Here we give the density, bulk modulus and transverse speed of sound for 9 crystals of three elements. These are calculated values, obtained with MACE-MPA-0 in MACE 0.3.16.

```
crystal             density (g/cm³)  bulk modulus (GPa)  transverse speed of sound (km/s)
GeSeS (I2_12_12_1)              3.8               20.95                               1.9
MnHgS2 (Cm)                     5.4               46.52                               1.5
Al4InSb5 (R3m)                  4.4               48.96                               2.3
TmInAu2 (Heusler)              13.4               88.99                               1.5
BaGeO3 (R-3m)                   6.3              102.33                               3.1
ZrCo2Sn (Heusler)               8.9              153.96                               2.7
Co3Ru2Si10 (R-3m)               5.3              173.16                               2.5
HfRu2Ge (P4/mmm)               12.3              222.54                               2.8
Hf5CN4 (I4/m)                  13.6              292.43                               3.5
```

Where the transverse speed of sound is higher, the bulk modulus is usually higher too. Compare BaGeO3 and Co3Ru2Si10. The transverse speed of sound of BaGeO3 (3.1 km/s) is higher than that of Co3Ru2Si10 (2.5 km/s), but the bulk modulus of BaGeO3 (102.33 GPa) is lower than that of Co3Ru2Si10 (173.16 GPa). At the two ends of the bulk modulus range stand Hf5CN4, at the top with 292.43 GPa, and GeSeS, at the bottom with 20.95 GPa.